Point defects in crystals that contain sulfur: distance to the site's neighbours, change in volume per atom and density of states near the Fermi level

Each row gives distance to the site's neighbours, change in volume per atom and density of states near the Fermi level for one of 14 point defects in crystals that contain sulfur. The numbers were calculated with r2SCAN+D3(BJ), using GPAW 26.7.0.

| crystal | crystal structure | defect | mean distance to neighbours (Å) | change in volume (%) | DOS within 0.4 eV of the Fermi level (states/eV per atom) |
|---|---|---|---|---|---|
| NbSnS4 | P-3m1 | Ga-doped, cell of 24 atoms | 2.45 | -3.51 | 0.4 |
| TaMoSe3S | P3m1 | 16.7% P | 2.44 | -1.19 | 0.4 |
| NbW2MoS8 | Cm | 12.5% P | 2.41 | -0.66 | 0.4 |
| TiMoS4 | R3m | As-doped, cell of 24 atoms | 2.55 | -0.63 | 0.2 |
| TaS2 | CdI2 type | P-doped, cell of 27 atoms | 2.44 | 0.01 | 0.4 |
| TaWS4 | P-3m1 | 12.5% As | 2.78 | 0.16 | 0.3 |
| TaMoSe2S2 | P-6m2 | Cl-doped, cell of 24 atoms | 2.58 | 0.29 | 0.3 |
| TaMo3S8 | P-6m2 | Br-doped, cell of 36 atoms | 2.62 | 0.35 | 0.3 |
| TiPtS4 | P-3m1 | Cl-doped, cell of 24 atoms | 2.55 | 0.79 | 0.3 |
| TiPt3Se7S | Pm | 14.3% Br | 2.76 | 0.96 | 0.3 |
| Pt3Se5S | R3 | 20% Bi | 2.72 | 1.90 | 0.3 |
| TaMoS4 | P-6m2 | I-doped, cell of 24 atoms | 2.76 | 1.98 | 0.4 |
| NbW3SeS7 | P3m1 | 14.3% Sb | 2.89 | 2.89 | 0.3 |
| ReWMo2S8 | Pmm2 | Bi-doped, cell of 24 atoms | 2.63 | 4.43 | 0.1 |

Of all entries, Bi-doped ReWMo2S8 has the largest change in volume per atom, 4.43 %. Ga-doped NbSnS4 has the smallest one, -3.51 %. Crystals with a larger change in volume per atom mostly have a larger distance to the site's neighbours as well. The tendency does not hold for Bi-doped ReWMo2S8 compared with TaWS4 with 12.5% As. Bi-doped ReWMo2S8 has the larger change in volume per atom, 4.43 % against 0.16 %. Its distance to the site's neighbours of 2.63 Å is still smaller than the 2.78 Å of TaWS4 with 12.5% As.